Table of calculated mean nearest-neighbour distance, minimum direct gap and electron affinity for sheets that contain oxygen

For 17 sheets that contain oxygen, the mean nearest-neighbour distance, minimum direct gap and electron affinity were calculated with LDA. The calculations were performed with CP2K 2026.2, and the results are collected in the table.

```
crystal           form  mean nearest-neighbour distance (Å)  minimum direct gap (eV)  electron affinity (eV)
AlClO     single layer                                1.991                     6.44                     1.8
Ge3Sb2O9      2 layers                                1.760                     3.81                     2.3
PbO           2 layers                                2.195                     2.57                     2.8
LaIO          2 layers                                2.722                     3.64                     3.1
SnPbO2        4 layers                                2.233                     1.63                     3.2
GeO       single layer                                2.051                     2.13                     3.5
MgSnO2    single layer                                2.023                     2.26                     3.5
TiGeO3    single layer                                1.907                     1.94                     4.1
SnO           3 layers                                2.208                     1.80                     4.3
Tl2O          3 layers                                2.504                     0.66                     4.5
LaBiS2O   single layer                                2.494                     0.75                     4.6
Si2CO2        3 layers                                1.699                     2.71                     4.9
BiClO     single layer                                2.547                     3.27                     5.2
BiBrO     single layer                                2.598                     2.84                     5.4
CdMoSeO6  single layer                                1.813                     3.27                     5.6
SnO2      single layer                                2.079                     3.25                     6.2
MoO3      single layer                                1.768                     2.12                     7.5
```

The minimum direct gap is largest for AlClO (6.44 eV) and smallest for Tl2O (0.66 eV). A systematic dependence of the minimum direct gap on the electron affinity cannot be identified from these data.